For 12 films that contain lithium we have calculated the electron affinity, ionisation energy and minimum direct gap with HSE06@PBE, using GPAW 26.7.0, and the results are collected in the following table. Before these calculations were made, the crystal structures had been relaxed with a different method, r2SCAN.

```
crystal	crystal structure	film	electron affinity (eV)	ionisation energy (eV)	minimum direct gap (eV)
Li2SO4(001)	P2_1/c	7.9 Å	0.8	8.3	7.5
Li2O(111)	antifluorite	10.5 Å	0.9	5.2	4.3
LiF(110)	rock salt	10.1 Å	0.9	9.0	8.0
Na5LiC6(010)	Imm2	18.2 Å	1.1	5.6	4.5
Li2HCl(11-20)	R-3m	8.3 Å	1.4	6.0	4.6
Li2S(11-20)	P6_3/mmc	9.7 Å	1.6	5.8	4.2
Li2Se(110)	antifluorite	4.3 Å	1.8	5.8	4.0
LiHC2O2(010)	P-1	4.7 Å	2.8	7.3	4.5
Li3AlGa2Se3S3(010)	Cm	5.5 Å	3.1	5.7	2.6
LiMgAs(110)	half-Heusler	6.6 Å	3.1	5.0	2.0
LiGaSe2(110)	I-42d	10.4 Å	3.3	6.6	3.3
Li2TaNbO6(11-20)	R-3	7.7 Å	3.3	8.1	4.7
```

We can see a general tendency here: where the ionisation energy is higher, the minimum direct gap is mostly larger as well. Looking closely, LiGaSe2(110) and Na5LiC6(010) do not fit the pattern. The ionisation energy is 6.6 eV for LiGaSe2(110) and 5.6 eV for Na5LiC6(010), while the minimum direct gap is 3.3 eV for LiGaSe2(110) and 4.5 eV for Na5LiC6(010), so the minimum direct gap of LiGaSe2(110) is smaller. Among the crystals, 3 contain selenium. Their minimum direct gap averages 3.3 eV, and that of the others averages 4.9 eV.